### Shear modulus, bulk modulus and density of crystals that contain oxygen

The table below lists the shear modulus, bulk modulus and density of 11 crystals that contain oxygen, which I calculated with SevenNet-0 in SevenNet.

```
crystal	structure	shear modulus (GPa)	bulk modulus (GPa)	density (g/cm³)
Ta2NbMoO8	P-1	62	199.42	7.582
La2ScTiO6	P4/mmm	53	155.36	6.009
Y4TaNb2SbO16	C2	58	138.00	5.982
TiInO3	R3c	49	127.40	5.866
ScGa2InO6	P1	34	129.82	5.259
Zn2SO	P-4m2	31	83.39	4.664
CaZr4O8	R-3m	28	62.25	4.364
Mg2Zn3O5	Cm	42	122.42	4.362
Li2Ag2SO	Immm	12	46.73	4.260
LiAlSiGeO6	C2	60	118.02	3.635
TiSi2GeN4O2	P1	55	104.65	3.242
```

Crystals with a higher bulk modulus mostly had a higher density as well. One exception was LiAlSiGeO6: its bulk modulus was higher than that of CaZr4O8 (118.02 GPa against 62.25 GPa), yet its density was lower (3.635 g/cm³ against 4.364 g/cm³). In terms of density, Ta2NbMoO8 was at the top with 7.582 g/cm³ and TiSi2GeN4O2 at the bottom with 3.242 g/cm³.